The table lists longitudinal speed of sound, linear thermal expansion coefficient at 300 K, basal-plane Drude plasma energy and Grüneisen parameter for 6 crystals that contain copper, calculated with PBEsol in Quantum ESPRESSO.

```json
[
  {"crystal": "AlCu (R-3m)", "longitudinal speed of sound (km/s)": 5.7, "linear thermal expansion at 300 K (×10⁻⁶/K)": 16.8, "basal-plane Drude plasma energy (eV)": 8.67, "Grüneisen parameter at 300 K": 2.1},
  {"crystal": "Al3Cu (I4/mmm)", "longitudinal speed of sound (km/s)": 6.1, "linear thermal expansion at 300 K (×10⁻⁶/K)": 20.4, "basal-plane Drude plasma energy (eV)": 10.63, "Grüneisen parameter at 300 K": 2.4},
  {"crystal": "CuIr (WC type)", "longitudinal speed of sound (km/s)": 4.9, "linear thermal expansion at 300 K (×10⁻⁶/K)": 9.0, "basal-plane Drude plasma energy (eV)": 6.78, "Grüneisen parameter at 300 K": 2.3},
  {"crystal": "AlCu (WC type)", "longitudinal speed of sound (km/s)": 5.9, "linear thermal expansion at 300 K (×10⁻⁶/K)": 16.3, "basal-plane Drude plasma energy (eV)": 6.18, "Grüneisen parameter at 300 K": 2.1},
  {"crystal": "NiCu (P4/mmm)", "longitudinal speed of sound (km/s)": 5.7, "linear thermal expansion at 300 K (×10⁻⁶/K)": 11.7, "basal-plane Drude plasma energy (eV)": 6.13, "Grüneisen parameter at 300 K": 1.9},
  {"crystal": "CuIr (P4/mmm)", "longitudinal speed of sound (km/s)": 4.8, "linear thermal expansion at 300 K (×10⁻⁶/K)": 10.0, "basal-plane Drude plasma energy (eV)": 8.06, "Grüneisen parameter at 300 K": 2.4}
]
```

The basal-plane Drude plasma energy ranges from 6.13 eV for NiCu to 10.63 eV for Al3Cu. Where the Grüneisen parameter is larger, the basal-plane Drude plasma energy is usually higher too. Counterexample: CuIr (WC type), Grüneisen parameter 2.3, basal-plane Drude plasma energy 6.78 eV, against AlCu (R-3m), Grüneisen parameter 2.1, basal-plane Drude plasma energy 8.67 eV. The Grüneisen parameter is larger for CuIr (WC type), the basal-plane Drude plasma energy lower. Averaged over the 3 crystals that contain aluminium, the basal-plane Drude plasma energy is 8.49 eV. The remaining entries average 6.99 eV.